For 6 crystals of space group C2, the table gives the band gap, Poisson's ratio and volume per atom as calculated with PBE+D3(BJ) in the unnamed code. The mean atomic mass requires no calculation of the crystal. It follows from the formula alone.

<table>
<tr><th>crystal</th><th>band gap (eV)</th><th>Poisson's ratio</th><th>volume per atom (Å³)</th><th>mean atomic mass (u)</th></tr>
<tr><td>Se2S</td><td>0.95</td><td>0.23</td><td>23.883</td><td>63</td></tr>
<tr><td>SeS2</td><td>1.37</td><td>0.24</td><td>23.670</td><td>48</td></tr>
<tr><td>Sb4S3O3</td><td>1.49</td><td>0.27</td><td>21.598</td><td>63</td></tr>
<tr><td>SeS5</td><td>1.55</td><td>0.26</td><td>23.841</td><td>40</td></tr>
<tr><td>P4S3O3</td><td>2.04</td><td>0.26</td><td>18.426</td><td>27</td></tr>
<tr><td>As4S3O3</td><td>2.08</td><td>0.29</td><td>20.119</td><td>44</td></tr>
</table>

The Poisson's ratio ranges from 0.23 for Se2S to 0.29 for As4S3O3. A higher Poisson's ratio is, for the most part, accompanied by a larger band gap. Compare Sb4S3O3 and P4S3O3: the first has the higher Poisson's ratio, 0.27 against 0.26, but its band gap is smaller, 1.49 eV against 2.04 eV.